Table of mean nearest-neighbour distance, formation energy and Poisson's ratio for crystals that contain molybdenum

This table holds calculated mean nearest-neighbour distance, formation energy and Poisson's ratio for 8 crystals that contain molybdenum. The method is MACE-MPA-0, the program MACE 0.3.16. The mean atomic mass is not a calculated result but follows from the formula.

| crystal | mean nearest-neighbour distance (Å) | formation energy (eV/atom) | mean atomic mass (u) | Poisson's ratio |
|---|---|---|---|---|
| Co2WMo (Cmmm) | 2.63 | 0.06 | 99.4 | 0.336 |
| TiCo8Mo3 (P-4m2) | 2.45 | -0.03 | 67.3 | 0.315 |
| NbW2Mo2 (Fmmm) | 2.73 | -0.06 | 130.5 | 0.332 |
| WMoSbAsP2 (Pm) | 2.44 | -0.13 | 89.7 | 0.283 |
| TaMo2 (I4/mmm) | 2.75 | -0.16 | 124.3 | 0.339 |
| TaMoC2 (P-3m1) | 2.23 | -0.19 | 75.2 | 0.310 |
| Re3MoSb2S4 (Pm) | 2.44 | -0.26 | 102.6 | 0.251 |
| MoSiGe (P3_212) | 2.61 | -0.27 | 65.6 | 0.249 |

Crystals with a higher formation energy mostly have a higher Poisson's ratio as well. TiCo8Mo3 and TaMo2 run against this: TiCo8Mo3 has the higher formation energy (-0.03 eV/atom against -0.16 eV/atom), yet its Poisson's ratio is lower (0.315 against 0.339). TaMo2 has the highest Poisson's ratio, 0.339, and MoSiGe the lowest, 0.249.